### Point defects in crystals that contain selenium: calculated distance to the site's neighbours and change in volume per atom

In the following table you will find 10 point defects in crystals that contain selenium together with their distance to the site's neighbours and change in volume per atom. All of these numbers were calculated with PET-MAD-S 1.6+D3(BJ) in UPET 0.3.1.

\begin{tabular}{lrrrr}
\hline
crystal & crystal structure & defect & mean distance to neighbours (Å) & change in volume (\%) \\
\hline
Mg3Zn3SeS5 & P3m1 & Li-doped, cell of 36 atoms & 2.426 & 0.0 \\
HfSe2 & CdI2 type & 25\% In & 2.735 & 0.0 \\
SbSeI & Pnma & 25\% Mg & 2.756 & -0.2 \\
ZrSe3 & P2\_1/m & 16.7\% Bi & 3.166 & 4.7 \\
Sb2Se3 & Pnma & 4.17\% As & 2.687 & -0.4 \\
Pt3Se4S2 & C2/m & Bi-doped, cell of 27 atoms & 2.727 & 1.3 \\
Sb4Se3S3 & Pm & 16.7\% As & 2.680 & -0.3 \\
ZnSe & I-4m2 & Bi-doped, −1\% biaxial strain in the (001) plane, cell of 32 atoms & 2.585 & 1.6 \\
AlAsSe2S2 & P-4 & Sb-doped, cell of 24 atoms & 2.430 & 2.3 \\
WMoSe2S2 & Pm & 25\% Cl & 2.505 & -2.1 \\
\hline
\end{tabular}

Knowing the distance to the site's neighbours of a crystal in this table tells me little about its change in volume per atom. The change in volume per atom ranges from −2.1 % for WMoSe2S2 with 25% Cl to 4.7 % for ZrSe3 with 16.7% Bi.